The following table gives calculated band gap, ionisation energy and electron affinity for 11 films with (11-20) faces. The calculations used r2SCAN and were carried out in the unnamed code.

```
crystal,crystal structure,film,band gap (eV),ionisation energy (eV),electron affinity (eV)
Si3Sn(11-20),P3m1,"8.0 Å, H-capped",1.75,4.9,3.147
MgO(11-20),wurtzite,16.5 Å,3.86,5.9,2.010
Li2HCl(11-20),R-3m,8.3 Å,4.17,5.5,1.366
CdHClO(11-20),P6_3mc,3.7 Å,4.03,7.8,3.808
GaInSb2(11-20),R3m,8.9 Å,0.89,4.8,3.910
Si3Ge(11-20),R3m,"5.8 Å, H-capped",1.72,4.9,3.204
InGaZnO4(11-20),R3m,8.4 Å,1.89,6.2,4.331
InP(11-20),wurtzite,4.2 Å,2.29,5.8,3.504
InCuO2(11-20),R-3m,6.7 Å,0.55,4.6,4.096
Al2O3(11-20),R-3,9.6 Å,4.48,7.6,3.142
ScAlMgO4(11-20),R3m,4.9 Å,3.98,5.7,1.672
```

Sorting by band gap and by ionisation energy gives broadly similar orders, since crystals with a larger band gap tend to have a higher ionisation energy. When Li2HCl(11-20) and InGaZnO4(11-20) are compared, the tendency is reversed: Li2HCl(11-20) has the larger band gap, 4.17 eV against 1.89 eV, yet its ionisation energy is lower, 5.5 eV against 6.2 eV.